I ran revTPSS calculations in VASP for 10 crystals that contain germanium and collected their minimum direct gaps in the table below. All structures used here had already been relaxed with r2SCAN. Mean atomic masses are taken from the formulas, not from the calculations.

| crystal | minimum direct gap (eV) | mean atomic mass (u) |
|---|---|---|
| TiGeO4 (P-42_1m) | 1.65 | 30.75 |
| TiGeO4 (Pmmm) | 1.58 | 30.75 |
| Si3GeSeN4O (P1) | 3.93 | 30.79 |
| Si2GeSnO8 (P3m1) | 3.36 | 31.29 |
| ZrTi2GeO8 (I-42m) | 2.85 | 32.30 |
| Si6Ge3Sn3N16 (P1) | 2.76 | 34.52 |
| GeC (P3m1) | 3.18 | 42.32 |
| Hf2TiGeO8 (P2) | 3.21 | 50.46 |
| ZrHf2GeO8 (I-42m) | 4.49 | 54.07 |
| Ge5Te4Se (I4/mmm) | 0.24 | 95.25 |

ZrHf2GeO8 has the largest minimum direct gap in the table, at 4.49 eV, and Ge5Te4Se the smallest minimum direct gap, at 0.24 eV. I see no clear relation between minimum direct gap and mean atomic mass in this table.